Table of density and volume per atom for crystals of four elements

For 17 crystals of four elements, the density and volume per atom were computed with PET-OMAD-S+D3(BJ) using UPET 0.3.1, and the results are given in the table.

| crystal | structure | density (g/cm³) | volume per atom (Å³) |
|---|---|---|---|
| CsPbBr2Cl | P4/mmm | 4.765 | 37.3 |
| BiSbTe2Se | C2/m | 7.639 | 28.9 |
| Mg4TeSe2S | Pmm2 | 3.326 | 25.9 |
| Al3SbAsP | Cm | 3.689 | 23.1 |
| Zn2CdSeS2 | I-4m2 | 5.006 | 21.4 |
| GaCuPCl | I2_12_12_1 | 4.270 | 19.4 |
| WMoTe2S2 | P-6m2 | 8.575 | 19.3 |
| KScHf2O6 | Amm2 | 6.686 | 13.3 |
| Nb2PbBi2O9 | I4/mmm | 8.675 | 13.1 |
| GaB3P2N2 | Pmm2 | 3.151 | 12.7 |
| Y2Sc3InN6 | C2/m | 5.837 | 12.1 |
| Zn2SiSnN4 | Pc | 6.006 | 11.5 |
| YScGaN3 | P3m1 | 6.017 | 11.3 |
| Mg5ZnAl4N8 | P1 | 3.563 | 10.5 |
| Li8ZrSnO8 | Amm2 | 3.621 | 10.0 |
| HfSi2GeO8 | Pm | 6.533 | 9.2 |
| Al3GaB2N6 | Cm | 4.020 | 8.8 |

At 37.3 Å³, CsPbBr2Cl has the largest volume per atom in the table, and Al3GaB2N6, at 8.8 Å³, has the smallest. Within this set, the volume per atom does not follow the density in any recognizable way. In terms of atoms, density is the mean atomic mass divided by the volume each atom occupies. Expressed in u and Å³, the quotient times 1.6605 is the density in g/cm³. Although the density of Al3SbAsP (3.689 g/cm³) is close to that of Li8ZrSnO8 (3.621 g/cm³), the two crystals differ markedly in volume per atom, with 23.1 Å³ and 10.0 Å³.